## Computed density, volume per atom and minimum direct gap of crystals that contain silicon

For 12 crystals that contain silicon we calculated the density, volume per atom and minimum direct gap with PBE in VASP 6.6.1, and the table collects the results. The mean atomic mass is not a calculated result. It follows directly from the formula. One caution: from calculations like these we cannot tell whether all of these crystals can be made, and some of them exist only on paper.

```
crystal    structure  density (g/cm³)  volume per atom (Å³)  mean atomic mass (u)  minimum direct gap (eV)
SiO2            Ima2             1.80                 18.49                 20.03                     5.85
CaSc2Si2        P4mm             2.07                 29.89                 37.23                     0.54
ZrSiO4          Imm2             2.09                 24.31                 30.55                     4.88
Si9Sn            I-4             2.85                 21.67                 37.15                     1.20
Si2SnSe6          C2             4.14                 28.88                 72.08                     0.91
SiGe3          P-6m2             4.43                 23.06                 61.49                     0.19
ZrSiSn2O8       C2/m             5.86                 11.45                 40.39                     2.15
Ag6MoSiO8         R3             5.90                 15.81                 56.20                     0.93
SiSb12O20        I23             5.97                 15.24                 54.82                     2.65
Hf2SiPbO8      I-4m2             7.94                 12.55                 60.02                     2.00
Ru8Si7Ge          R3             8.32                 13.44                 67.36                     0.31
Hf2SiPbO8         P2             8.60                 11.59                 60.02                     2.00
```

The volume per atom is largest for CaSc2Si2 (29.89 Å³) and smallest for ZrSiSn2O8 (11.45 Å³). In general, a larger volume per atom comes with a lower density in this table, with some exceptions. Not every pair fits. For Si2SnSe6 the volume per atom is 28.88 Å³ and for SiO2 it is 18.49 Å³, so Si2SnSe6 is ahead there. Its density, however, is higher: 4.14 g/cm³ for Si2SnSe6, 1.80 g/cm³ for SiO2. You might expect Si2SnSe6 to be less dense than SiO2, given its larger volume per atom. But its atoms are heavier on average, 72.08 u compared with 20.03 u, and since density is mean atomic mass over volume per atom, this decides it. If we split the table, the 7 crystals that contain oxygen average 15.63 Å³ in volume per atom, and the others average 23.39 Å³.